Table of density of states near the Fermi level and work function for films that contain germanium

The density of states near the Fermi level and work function given here for 13 films that contain germanium are calculated values (LDA, SIESTA 5.4.2). The structures used in these calculations had previously been relaxed with r2SCAN.

\begin{tabular}{lrrrr}
\hline
crystal & crystal structure & film & DOS within 0.2 eV of the Fermi level (states/eV per atom) & work function (eV) \\
\hline
CoNiSiGe(110) & Pmm2 & 4.4 Å & 0.98 & 4.962 \\
NiIrSiGe(110) & Pmm2 & 9.1 Å & 0.39 & 4.932 \\
WGe2(101) & I4/mmm & 6.1 Å & 0.66 & 4.931 \\
VWGe4(110) & C2/m & 9.1 Å & 0.61 & 4.925 \\
CoPtSiGe(010) & Pmc2\_1 & 12.1 Å & 0.37 & 4.805 \\
NiPtSiGe(010) & P2\_1/m & 3.5 Å & 0.39 & 4.766 \\
Ge3C2(110) & Imm2 & 4.9 Å & 0.34 & 4.684 \\
Ni2SiGe(001) & P2\_1/m & 11.3 Å & 0.44 & 4.562 \\
TiTa2Si3Ge3(001) & C2 & 20.0 Å & 0.50 & 4.338 \\
Ti2MoGe2(101) & P4/mbm & 12.3 Å & 0.67 & 3.965 \\
Hf2Ge(101) & I4/mcm & 6.1 Å & 0.95 & 3.414 \\
BaMg2Ge2(100) & I4/mmm & 4.6 Å & 0.26 & 2.039 \\
BaIrGe(100) & P4/nmm & 6.3 Å & 0.45 & 1.957 \\
\hline
\end{tabular}

Sorting the crystals by work function does not produce any clear ordering in density of states near the Fermi level. With 4.962 eV, the work function of CoNiSiGe(110) is the largest in the set. With 1.957 eV, that of BaIrGe(100) is the smallest.

For the 6 crystals that contain silicon, the mean work function is 4.728 eV. For the remaining crystals it is 3.702 eV. Although the work function of CoNiSiGe(110) (4.962 eV) is close to that of WGe2(101) (4.931 eV), their density of states near the Fermi level differs markedly: 0.98 states/eV per atom against 0.66 states/eV per atom.